**Computed mean nearest-neighbour distance and lattice parameter c of crystals of space group I-42d that contain selenium**

For 9 crystals of space group I-42d that contain selenium, the mean nearest-neighbour distance and lattice parameter c given here were computed with SevenNet-l3i5, using SevenNet 0.13.0.

<table>
<tr><th>crystal</th><th>mean nearest-neighbour distance (Å)</th><th>c (Å)</th></tr>
<tr><td>AlAuSe2</td><td>2.50</td><td>11.2747</td></tr>
<tr><td>GaAgSe2</td><td>2.52</td><td>11.2035</td></tr>
<tr><td>InAgSe2</td><td>2.65</td><td>12.0410</td></tr>
<tr><td>InCuSe2</td><td>2.50</td><td>11.8345</td></tr>
<tr><td>GaCuSe2</td><td>2.44</td><td>11.2541</td></tr>
<tr><td>AlCuSe2</td><td>2.43</td><td>11.1534</td></tr>
<tr><td>ZnBeSe2</td><td>2.31</td><td>10.8117</td></tr>
<tr><td>AlAgSe2</td><td>2.49</td><td>11.0719</td></tr>
<tr><td>LiInSe2</td><td>2.59</td><td>11.8956</td></tr>
</table>

- The largest lattice parameter c in the set belongs to InAgSe2 (12.0410 Å), and the smallest belongs to ZnBeSe2 (10.8117 Å).
- Crystals with a larger mean nearest-neighbour distance tend to have a larger lattice parameter c as well, though the trend is not strict.
- Compare GaAgSe2 with AlAuSe2. The former has the larger mean nearest-neighbour distance, 2.52 Å against 2.50 Å, but its lattice parameter c is smaller, 11.2035 Å against 11.2747 Å.
- The 3 crystals that contain indium have a mean lattice parameter c of 11.9237 Å, while the remaining ones average 11.1282 Å.